The table below lists the substitution energy, density of states near the Fermi level, distance to the site's neighbours and change in volume per atom of 15 tin-doped crystals that contain nitrogen, all calculated with PBEsol in the unnamed plane-wave code.

| crystal | crystal structure | defect | substitution energy (eV) | DOS within 0.4 eV of the Fermi level (states/eV per atom) | mean distance to neighbours (Å) | change in volume (%) |
|---|---|---|---|---|---|---|
| Th2SbN2 | I4/mmm | Sn-doped, −2% biaxial strain in the (001) plane, cell of 25 atoms | 0.73 | 0.296 | 3.82 | 0.8 |
| Ga2AsN | R3m | Sn-doped, cell of 28 atoms | 0.27 | 0.145 | 2.57 | 6.1 |
| Ti2GaN | P6_3/mmc | Sn-doped, cell of 32 atoms | 0.28 | 0.444 | 2.90 | 1.2 |
| Ti2AlN | P6_3/mmc | Sn-doped, cell of 32 atoms | 4.17 | 0.434 | 2.52 | 2.0 |
| Zr2HfTi2NbN6 | Amm2 | Sn-doped, cell of 24 atoms | 6.33 | 0.398 | 2.18 | 0.7 |
| Zr2TaNb5N5 | Pmm2 | Sn-doped, cell of 26 atoms | 3.89 | 0.567 | 2.33 | 1.6 |
| HfTi2CN2 | Imm2 | Sn-doped, cell of 30 atoms | 6.04 | 0.335 | 2.22 | 2.2 |
| HfTiN2 | P-6m2 | Sn-doped, cell of 36 atoms | 6.82 | 0.320 | 2.21 | 1.8 |
| Hf3Ti3C2N4 | Cm | Sn-doped, cell of 36 atoms | 5.95 | 0.297 | 2.22 | 1.8 |
| HfWN2 | P-6m2 | Sn-doped, cell of 36 atoms | 3.93 | 0.175 | 2.27 | 1.1 |
| TaNb5N6 | Cm | Sn-doped, cell of 36 atoms | 5.17 | 0.247 | 2.37 | 1.7 |
| ZrTi4N5 | C2/m | Sn-doped, cell of 30 atoms | 6.40 | 0.389 | 2.17 | 2.4 |
| Hf2Ti5N7 | C2/m | Sn-doped, cell of 28 atoms | 6.56 | 0.379 | 2.19 | 2.5 |
| Ti2NbN3 | I4/mmm | Sn-doped, cell of 30 atoms | 5.19 | 0.432 | 2.13 | 1.6 |
| MoN | P6_3mc | Sn-doped, cell of 32 atoms | 4.88 | 0.457 | 2.30 | 1.8 |

Of the crystals in the table, Sn-doped Zr2TaNb5N5 has the highest density of states near the Fermi level, 0.567 states/eV per atom, and Sn-doped Ga2AsN has the lowest, 0.145 states/eV per atom. We looked for a link between the density of states near the Fermi level and the distance to the site's neighbours in this table and found none that is clear. Among the crystals that contain zirconium, 3 in number, the density of states near the Fermi level averages 0.451 states/eV per atom. The other crystals average 0.330 states/eV per atom. Compare Sn-doped Th2SbN2 and Sn-doped Hf3Ti3C2N4. The density of states near the Fermi level hardly differs (0.296 states/eV per atom against 0.297 states/eV per atom), while the distance to the site's neighbours differs clearly (3.82 Å against 2.22 Å). All defects here are neutral. Their energies refer to atoms exchanged with the pure elements.